## Computed values of mean nearest-neighbour distance, formation energy and minimum optical phonon frequency for crystals that contain arsenic

For 6 crystals that contain arsenic, the table gives the mean nearest-neighbour distance, formation energy and minimum optical phonon frequency as calculated with PET-OMat-S in UPET.

| crystal | structure | mean nearest-neighbour distance (Å) | formation energy (eV/atom) | min. optical phonon at Γ (cm⁻¹) |
|---|---|---|---|---|
| Ga5AsP3N | Cm | 2.24 | −0.313 | 68.2 |
| Co2AsP | P-6m2 | 2.34 | −0.366 | 124.9 |
| TaNb3AsP3 | Cm | 2.55 | −0.880 | 133.5 |
| Mg4As2Se | P-6m2 | 2.56 | −0.611 | −32.1 |
| In4AsP3 | Cm | 2.59 | −0.225 | 47.1 |
| Sb2As2Te4SeS | Imm2 | 2.88 | 0.059 | −102.2 |

A higher minimum optical phonon frequency is, for the most part, accompanied by a lower formation energy. Compare Ga5AsP3N and Mg4As2Se: the first has the higher minimum optical phonon frequency, 68.2 cm⁻¹ against −32.1 cm⁻¹, but its formation energy is higher, −0.313 eV/atom against −0.611 eV/atom. The highest formation energy in the table belongs to Sb2As2Te4SeS, the lowest formation energy to TaNb3AsP3.

Where the table shows a negative phonon frequency, the mode is imaginary, and the structure cannot be stable in this form.